The following table gathers calculated band gaps for 9 crystals that contain lithium. The calculations were performed in VASP 6.6.1 at the optB88-vdW level. Structural relaxation had been carried out in advance with PBE. The mean atomic mass is not a result of the calculations but follows directly from the chemical formula.

| crystal | mean atomic mass (u) | band gap (eV) |
|---|---|---|
| LiAlO2 (I4_1/amd) | 16.5 | 5.895 |
| Li3Be4AgP4 (I4mm) | 24.1 | 0.981 |
| LiGaO2 (I4_1/amd) | 27.2 | 3.119 |
| Li2TiWO6 (R3) | 34.2 | 2.936 |
| LiTaO3 (P4/mbm) | 47.2 | 2.408 |
| Li2HfWO6 (R3) | 47.2 | 3.059 |
| LiIn2CuS4 (I-4) | 53.5 | 0.708 |
| LiMg2In2Ni3 (P-4m2) | 57.7 | 0.000 |
| Li2Ga4PtRh (R-3m) | 73.8 | 0.000 |

In most cases, the crystal with the higher mean atomic mass of a given pair is the one with the smaller band gap. The tendency does not hold for Li2HfWO6 and Li3Be4AgP4. Although the mean atomic mass of Li2HfWO6 is higher (47.2 u as against 24.1 u), its band gap of 3.059 eV is larger than the 0.981 eV of Li3Be4AgP4. For the other crystals the mean band gap is 0.422 eV, while for the 5 that contain oxygen it is 3.483 eV.